We look at the electron affinity and minimum direct gap of 13 films with (110) faces. The numbers are calculated, not measured. The method is r2SCAN+D3(BJ), and the program is VASP 6.6.1. Structure relaxation was done separately, with r2SCAN.

```
crystal        crystal structure    film  electron affinity (eV)  minimum direct gap (eV)
Na3BrCl2(110)             I4/mmm  11.4 Å                   1.285                    5.597
CsKF2(110)                P4/mmm  11.4 Å                   0.302                    5.235
Li2SiO3(110)              Cmc2_1   9.3 Å                   1.037                    4.992
NaH(110)               rock salt   8.5 Å                   0.995                    4.198
AlN(110)             zinc blende  12.4 Å                   2.587                    3.570
CsTlICl(110)                P4mm  13.7 Å                   1.734                    3.450
BaO2(110)                 I4/mmm  16.0 Å                   0.621                    2.721
AlAs(110)            zinc blende  14.1 Å                   4.391                    1.715
CuCl(110)            zinc blende   9.4 Å                   3.888                    1.461
InAs(110)            zinc blende  10.8 Å                   4.144                    0.949
SnSeS(110)                  Imma  10.6 Å                   5.195                    0.853
Mg2Si(110)          antifluorite  11.2 Å                   3.477                    0.744
Na3Sb(110)                 Fm-3m  10.7 Å                   2.682                    0.675
```

Look at the minimum direct gap and the electron affinity side by side. Where the minimum direct gap is larger, the electron affinity is mostly smaller. AlAs(110) and Na3Sb(110) do not fit the tendency. AlAs(110) has a larger minimum direct gap (1.715 eV, against 0.675 eV for Na3Sb(110)). Its electron affinity is larger all the same (4.391 eV, against 2.682 eV).

We see the same break with Na3BrCl2(110) and BaO2(110). For Na3BrCl2(110), the minimum direct gap is 5.597 eV. For BaO2(110), it is 2.721 eV. So Na3BrCl2(110) has the larger minimum direct gap of the two. Still, its electron affinity is larger: 1.285 eV for Na3BrCl2(110) and 0.621 eV for BaO2(110). Na3BrCl2(110) has the largest minimum direct gap here, 5.597 eV. Na3Sb(110) has the smallest, 0.675 eV.